Below you'll find defect formation energy, maximum shift of a host atom and outward shift of the neighbours for 9 germanium vacancies in crystals that contain nitrogen. These are calculated values. I used MACE with MACE-MPA-0+D3(BJ).

| crystal | crystal structure | defect | defect formation energy (eV) | max. shift of a host atom (Å) | mean outward shift of neighbours (Å) |
|---|---|---|---|---|---|
| ZnGeN2 | R3m | Ge vacancy, −0.8% biaxial strain in the (0001) plane, cell of 27 atoms | 5.3 | 0.417 | 0.31 |
| Ge3Sn3N8 | R-3m | Ge vacancy (6-fold site), cell of 27 atoms | 5.5 | 0.167 | 0.17 |
| SiGe4SnN8 | R3m | Ge vacancy (4-fold site), cell of 27 atoms | 6.6 | 0.220 | 0.08 |
| Ge2SiN4 | R3m | Ge vacancy (6-fold site), cell of 27 atoms | 7.1 | 0.157 | 0.09 |
| Ge3N4 | P31c | Ge vacancy (site 2 of 2), cell of 27 atoms | 8.5 | 0.161 | −0.08 |
| SiGe5N8 | Pm | Ge vacancy (site 3 of 5), cell of 27 atoms | 9.1 | 0.229 | −0.08 |
| SiGeN2O | Cm | Ge vacancy, cell of 29 atoms | 9.1 | 0.203 | −0.04 |
| Si2GeN4 | Pm | Ge vacancy (site 1 of 2), cell of 41 atoms | 9.2 | 0.153 | −0.02 |
| Si3Ge3N8 | P-6 | Ge vacancy, cell of 41 atoms | 9.3 | 0.180 | −0.03 |

Group the crystals by whether they contain silicon. The 6 that do have a mean outward shift of the neighbours of 0.00 Å. The others come to 0.13 Å. There is a rough inverse trend. A higher defect formation energy mostly comes with a smaller outward shift of the neighbours. Compare the Ge vacancy in Si2GeN4 with the Ge vacancy in Ge3N4. The Ge vacancy in Si2GeN4 has a higher defect formation energy (9.2 eV against 8.5 eV). Its outward shift of the neighbours, though, is larger: −0.02 Å against −0.08 Å.